### Calculated bulk modulus and Debye temperature of crystals of three elements

I used UPET 0.3.1 with PET-OMAD-S to calculate the bulk modulus and Debye temperature of 12 crystals of three elements, and the table lists the results. The mean atomic mass is fixed by the formula of each crystal and is therefore not a calculated result.

```
crystal          bulk modulus (GPa)  elastic Debye temperature (K)  mean atomic mass (u)
Ga4AsP3 (P-43m)               73.54                            368                 55.84
Mo4SiGe7 (Pm)                169.70                            480                 76.69
La4As3P (Pm-3m)               83.75                            188                101.42
VWN (P4/nmm)                 302.76                            490                 82.93
Mg4HfN4 (P-43m)              133.27                            548                 36.86
TaNbP2 (R-3m)                186.52                            334                 83.95
Cu2HgI4 (P-42m)               21.69                            128                119.33
LaScP2 (P4/mmm)               75.65                            322                 61.45
Cd2TeS (P-4m2)                48.22                            177                 96.12
CsYTe2 (R-3m)                 28.25                            176                119.25
ZnGeSb2 (I-42d)               49.39                            229                 95.38
AlBN2 (Cm)                   255.24                           1149                 16.45
```

As a tendency, the mean atomic mass and the Debye temperature run in opposite directions: the crystals whose mean atomic mass is higher mostly have a Debye temperature that is lower. The tendency does not hold for VWN and Ga4AsP3. The mean atomic mass is 82.93 u for VWN and 55.84 u for Ga4AsP3, so it is higher for VWN, whereas the Debye temperature of VWN (490 K) is higher than that of Ga4AsP3 (368 K). The Debye temperature is highest for AlBN2 and lowest for Cu2HgI4, with values of 1149 K and 128 K. Crystals that contain nitrogen, of which there are 3, average 729 K in Debye temperature, while the others average 267 K.